## Lattice parameter c, mean nearest-neighbour distance and density: results for crystals of space group Cm that contain sulfur

Below are 11 crystals of space group Cm that contain sulfur with their lattice parameter c, mean nearest-neighbour distance and density. We computed them with HSE06, using VASP.

| crystal | c (Å) | mean nearest-neighbour distance (Å) | density (g/cm³) |
|---|---|---|---|
| Ge2Bi2S5 | 8.73 | 2.4978 | 5.238 |
| Cd4TeSeS2 | 7.50 | 2.6073 | 5.213 |
| Zr2Hf2SeS7 | 7.32 | 2.5532 | 4.928 |
| Li2HgSiTe3S | 7.32 | 2.4214 | 4.912 |
| Na2ZnSnSe3S | 6.97 | 2.5649 | 4.057 |
| Mg5TeSe2S2 | 8.61 | 2.6006 | 3.847 |
| Na4TiZn2SnSe6S2 | 7.59 | 2.5214 | 3.846 |
| Na2CdSnSe3S | 7.92 | 2.5608 | 3.812 |
| Mg5TeSeS3 | 8.52 | 2.5655 | 3.564 |
| Mg4Te3S | 7.66 | 2.6269 | 3.481 |
| Mg2TeS | 7.41 | 2.5465 | 3.128 |

Across the table, the lattice parameter c ranges from 6.97 Å for Na2ZnSnSe3S to 8.73 Å for Ge2Bi2S5. The lattice parameter c and the mean nearest-neighbour distance show no clear relation in this table.